For this report I calculated the work function and density of states near the Fermi level of 12 films that contain nitrogen, using rev-vdW-DF2 in CP2K 2026.2, and the results are gathered in the table below. All structures had first been relaxed with PBE, and these relaxed structures were then used for the calculations.

```
crystal          crystal structure    film  work function (eV)  DOS within 0.2 eV of the Fermi level (states/eV per atom)
WMoN2(100)                    Imm2   7.2 Å               4.691                                                      0.645
TaNbN2(100)                   Imm2   7.4 Å               4.465                                                      0.522
TaW2N3(11-20)                P-6m2   4.4 Å               4.441                                                      0.716
Nb2MoCN2(11-20)              P-6m2   5.9 Å               4.342                                                      0.648
TaNb2N3(010)                  Amm2   4.4 Å               4.285                                                      0.974
ZrTi2N3(10-10)               P-3m1  10.7 Å               4.184                                                      0.476
HfTiN2(100)                 P4/nmm   7.8 Å               3.812                                                      0.531
ZrMoN2(11-20)                P-6m2   4.5 Å               3.741                                                      0.574
TiNb2CN2(110)                 I4mm   6.6 Å               3.534                                                      0.441
ZrN(110)                 rock salt   6.5 Å               3.252                                                      0.495
Hf3CN2(110)                 I4/mmm   4.6 Å               2.901                                                      0.455
Zr2HfN3(110)                I4/mmm   4.6 Å               2.810                                                      0.465
```

Broadly speaking, the work function and the density of states near the Fermi level rise together, though there are some exceptions. One exception concerns WMoN2(100) and TaNb2N3(010). The work function is larger for WMoN2(100) (4.691 eV) than for TaNb2N3(010) (4.285 eV), while the density of states near the Fermi level of WMoN2(100), at 0.645 states/eV per atom, is lower than that of TaNb2N3(010), at 0.974 states/eV per atom. A further exception is found with TaNbN2(100) and Nb2MoCN2(11-20). Here TaNbN2(100) has the larger work function (4.465 eV against 4.342 eV), yet its density of states near the Fermi level is lower than that of Nb2MoCN2(11-20) (0.522 states/eV per atom against 0.648 states/eV per atom). Looking at the density of states near the Fermi level, the two ends of the range are TaNb2N3(010) at 0.974 states/eV per atom and TiNb2CN2(110) at 0.441 states/eV per atom.